**Crystals that contain indium: calculated effective hole mass, volume per atom and effective electron mass**

We calculated the effective hole mass, volume per atom and effective electron mass of 9 crystals that contain indium with PBEsol in VASP. The results are collected in the table below. This type of calculation does not establish that all of these crystals can be made, and some of them have never existed outside calculations.

| crystal | structure | hole mass (mₑ) | volume per atom (Å³) | electron mass (mₑ) |
|---|---|---|---|---|
| AlGa5In2P8 | P3m1 | 0.324 | 21.40 | 0.2 |
| ZnIn2Te2Se2 | C2 | 0.151 | 29.80 | 0.1 |
| Al3In3As2P4 | Cm | 0.254 | 23.59 | 0.1 |
| Al6InN7 | R-3m | 0.716 | 8.88 | 0.7 |
| AlInAs2 | Cm | 0.130 | 25.38 | 0.1 |
| Sc4In3N7 | Cm | 0.477 | 11.81 | 0.7 |
| GaInTl2Se4 | I-42m | 0.450 | 26.27 | 0.4 |
| In2HgTe4 | I-4 | 0.114 | 34.46 | 0.1 |
| LuIn2BiO6 | P-3m1 | 1.587 | 14.44 | 0.4 |

In2HgTe4 has the largest volume per atom, 34.46 Å³. Al6InN7 has the smallest, 8.88 Å³. As a rule of thumb for this table, the larger the volume per atom, the smaller the effective hole mass. Not every pair of crystals follows it. Compare GaInTl2Se4 and Al3In3As2P4. GaInTl2Se4 has the larger volume per atom, 26.27 Å³ against 23.59 Å³. Its effective hole mass, however, is larger: 0.450 mₑ against 0.254 mₑ.